# Formation energy and volume per atom for crystals that contain silicon

Here are formation energy and volume per atom for 15 crystals that contain silicon. The calculations used PBE and were carried out in VASP.

\begin{tabular}{lrr}
\hline
crystal & formation energy (eV/atom) & volume per atom (Å³) \\
\hline
LiSi2 (CdI2 type) & 0.06 & 18.49 \\
Si3Ge3Sn4 (Imm2) & 0.12 & 27.46 \\
Mn4SiP8 (I4\_1/a) & -0.14 & 15.38 \\
Si3Sn (Pmma) & 0.12 & 23.72 \\
Si2SnC5 (Cm) & 0.61 & 10.94 \\
HfTiSi8C10 (Cm) & -0.17 & 11.26 \\
Ti4Ni4PtSi2Ge (Pm) & -0.70 & 13.90 \\
SiSnSe4 (Fmm2) & -0.30 & 34.61 \\
TiSi3O8 (C2) & -2.86 & 17.57 \\
ErNi6Si6 (P6/mmm) & -0.55 & 12.65 \\
YTaSi2O8 (I-4) & -2.90 & 10.19 \\
NiRu4Si10 (I4/m) & -0.39 & 14.25 \\
HfTi2IrSi4 (Pm) & -0.62 & 15.18 \\
Si5Ge2SnC4 (P3m1) & 0.34 & 14.65 \\
Pr2FeSiGe5 (C2/m) & -0.46 & 20.44 \\
\hline
\end{tabular}

The volumes per atom and the formation energies in this table are not clearly related. The formation energy ranges from −2.90 eV/atom for YTaSi2O8 to 0.61 eV/atom for Si2SnC5.